Computed values of substitution energy and maximum gap near the Fermi level for point defects in crystals that contain zinc

The table below lists the substitution energy and maximum gap near the Fermi level of 10 point defects in crystals that contain zinc, calculated with PBE in GPAW 26.7.0.

| crystal | crystal structure | defect | substitution energy (eV) | max. gap near the Fermi level (eV) |
|---|---|---|---|---|
| ZnCd2Te3 | P3m1 | Mg-doped, cell of 24 atoms | -0.90 | 0.72 |
| KZnP | P6_3/mmc | Ba-doped, −1% biaxial strain in the (0001) plane, cell of 24 atoms | -0.22 | 0.73 |
| K2MgZnF6 | Fm-3m | Cs-doped, cell of 30 atoms | 0.60 | 5.42 |
| Zn5Te3Se2 | I-4m2 | I-doped, cell of 30 atoms | 1.08 | 0.77 |
| Zn4SeS3 | Amm2 | Cl-doped, cell of 32 atoms | 1.18 | 1.63 |
| Li2ZnSnSe4 | I-4 | Fe-doped, cell of 32 atoms | 1.29 | 0.56 |
| ZnCdHgS3 | P3m1 | Cu-doped, +2% biaxial strain in the (0001) plane, cell of 24 atoms | 1.71 | 0.36 |
| ZnCdTeSe | R3m | As-doped, cell of 28 atoms | 1.91 | 0.66 |
| Zn6SeS5 | Cm | P-doped, cell of 24 atoms | 2.22 | 1.54 |
| MgZn2O3 | Cmc2_1 | Sb-doped, cell of 24 atoms | 5.20 | 1.41 |

The highest substitution energy in the table belongs to Sb-doped MgZn2O3, at 5.20 eV. The lowest belongs to Mg-doped ZnCd2Te3, at -0.90 eV. No clear relation between the maximum gap near the Fermi level and the substitution energy is apparent in this table.

All defects are taken as neutral. Their energies are given for exchange of atoms with the pure elements.